Here we compare density of states near the Fermi level and maximum shift of a host atom for 15 point defects in crystals that contain tin. The values come from calculations with PBEsol, run in VASP.

| crystal | crystal structure | defect | DOS within 0.4 eV of the Fermi level (states/eV per atom) | max. shift of a host atom (Å) |
|---|---|---|---|---|
| MgCuSn | half-Heusler | Sn vacancy, cell of 23 atoms | 0.4 | 0.12 |
| AuSn2 | fluorite | Au vacancy, cell of 23 atoms | 0.5 | 0.15 |
| Si3Sn2 | R3m | Si vacancy (site 6 of 6), cell of 29 atoms | 0.2 | 0.78 |
| Ni3Sn | Cu3Au type | Sn-on-Ni antisite, cell of 32 atoms | 0.5 | 0.18 |
| MgSnS2 | Pmmm | S interstitial, cell of 25 atoms | 0.0 | 0.58 |
| Sn4Te3SeS4 | Cm | Se-on-Sn antisite (next to 4 S, 1 Se and 1 Te), cell of 24 atoms | 0.2 | 0.10 |
| Si3Ge3SnC | P3m1 | Ge vacancy (site 2 of 3), cell of 31 atoms | 0.2 | 0.41 |
| AuSn | NiAs type | Au vacancy, cell of 31 atoms | 0.3 | 0.16 |
| Si4Ge2SnC3 | P3m1 | Si-on-C antisite (next to 3 Si and 1 Sn), cell of 30 atoms | 0.2 | 0.31 |
| Si4GeSn3 | R3m | Sn-on-Si antisite (site 4 of 4), cell of 32 atoms | 0.1 | 0.20 |
| Sc3SnC | Pm-3m | Sc interstitial, cell of 36 atoms | 0.6 | 1.06 |
| Mg6SnAs | Amm2 | Mg vacancy (next to 10 Mg and 2 Sn), cell of 31 atoms | 0.4 | 0.94 |
| Si3GeSnC3 | P3m1 | H interstitial, cell of 33 atoms | 0.1 | 0.24 |
| LaSn3 | Cu3Au type | Sn interstitial, cell of 33 atoms | 0.5 | 0.60 |
| Si4SnC | Imm2 | Sn vacancy, cell of 29 atoms | 0.2 | 0.57 |

Knowing the maximum shift of a host atom of a crystal here does not help predict its density of states near the Fermi level. At the top of the range is the Sc interstitial in Sc3SnC, with the largest maximum shift of a host atom: 1.06 Å. At the bottom is the Se-on-Sn antisite in Sn4Te3SeS4, with 0.10 Å.